## Net spin moment per atom and mean nearest-neighbour distance of crystals that contain manganese

Listed here are 10 crystals that contain manganese together with their net spin moment per atom and mean nearest-neighbour distance, each obtained from an r2SCAN calculation in the unnamed plane-wave code.

```
crystal,structure,net moment per atom (μB),mean nearest-neighbour distance (Å)
LiMnAsO4,Pnma,0.714,1.82
MnSiN2,Pna2_1,0.000,1.83
Mn3CuO4,Fmmm,1.321,1.94
ScMnO3,R-3c,0.800,1.98
Mn4C3O,R-3m,1.522,2.05
La2MnGaO6,R-3,0.400,2.07
BaMnO3,cubic perovskite,0.608,2.12
MnAlRu2,Heusler,0.543,2.58
MnInPd2,Heusler,1.106,2.76
K6MnCl8,Fm-3m,0.333,2.86
```

Whatever the mean nearest-neighbour distance, the net spin moment per atom varies without any evident dependence on it in this set. Although Mn4C3O and La2MnGaO6 are almost equal in mean nearest-neighbour distance (2.05 Å and 2.07 Å), they differ markedly in net spin moment per atom (1.522 μB and 0.400 μB). The largest net spin moment per atom in the set belongs to Mn4C3O (1.522 μB), and the smallest belongs to MnSiN2 (0.000 μB).